# Computed density of states near the Fermi level and substitution energy, point defects in crystals that contain tellurium

This table holds density of states near the Fermi level and substitution energy of 11 point defects in crystals that contain tellurium, all worked out by calculation in VASP with rev-vdW-DF2.

<table>
<tr><th>crystal</th><th>crystal structure</th><th>defect</th><th>DOS within 0.4 eV of the Fermi level (states/eV per atom)</th><th>substitution energy (eV)</th></tr>
<tr><td>Pt2TeSeS2</td><td>P3m1</td><td>P-doped, cell of 24 atoms</td><td>0.24</td><td>0.162</td></tr>
<tr><td>TiMoTe2Se2</td><td>P3m1</td><td>Br-doped, cell of 24 atoms</td><td>0.46</td><td>-1.279</td></tr>
<tr><td>TiTe2</td><td>CdI2 type</td><td>Nb-doped, cell of 27 atoms</td><td>0.57</td><td>0.966</td></tr>
<tr><td>TiMoTe2S2</td><td>P-6m2</td><td>Sb-doped, cell of 24 atoms</td><td>0.61</td><td>3.230</td></tr>
<tr><td>TaWTe2Se2</td><td>P3m1</td><td>Cl-doped, cell of 24 atoms</td><td>0.49</td><td>0.378</td></tr>
<tr><td>ZrTaTe4</td><td>P-3m1</td><td>Cr-doped, cell of 24 atoms</td><td>0.46</td><td>0.462</td></tr>
<tr><td>NbRhTe2Se2</td><td>Pm</td><td>S-doped, cell of 24 atoms</td><td>0.30</td><td>-0.434</td></tr>
<tr><td>TiTeSe</td><td>P-6m2</td><td>P-doped, cell of 24 atoms</td><td>0.70</td><td>0.452</td></tr>
<tr><td>ZrWTe3Se</td><td>P3m1</td><td>Nb-doped, cell of 24 atoms</td><td>0.50</td><td>1.055</td></tr>
<tr><td>GaGe2SbTe5</td><td>P3m1</td><td>Mg-doped, cell of 36 atoms</td><td>0.33</td><td>-1.105</td></tr>
<tr><td>Pt3Te2Se2S2</td><td>P3m1</td><td>As-doped, cell of 36 atoms</td><td>0.32</td><td>0.178</td></tr>
</table>

At the top of the range in density of states near the Fermi level stands P-doped TiTeSe, with 0.70 states/eV per atom. At the bottom stands P-doped Pt2TeSeS2, with 0.24 states/eV per atom. Crystals with a higher substitution energy mostly have a higher density of states near the Fermi level as well.

P-doped Pt2TeSeS2 goes against this. Its substitution energy is higher than that of Br-doped TiMoTe2Se2 (0.162 eV against -1.279 eV), yet its density of states near the Fermi level is lower (0.24 states/eV per atom against 0.46 states/eV per atom). Taking the 4 crystals that contain titanium, the density of states near the Fermi level averages 0.58 states/eV per atom, against 0.38 states/eV per atom for the remainder. Only neutral defects are considered. Atoms added or removed are exchanged with the pure elements.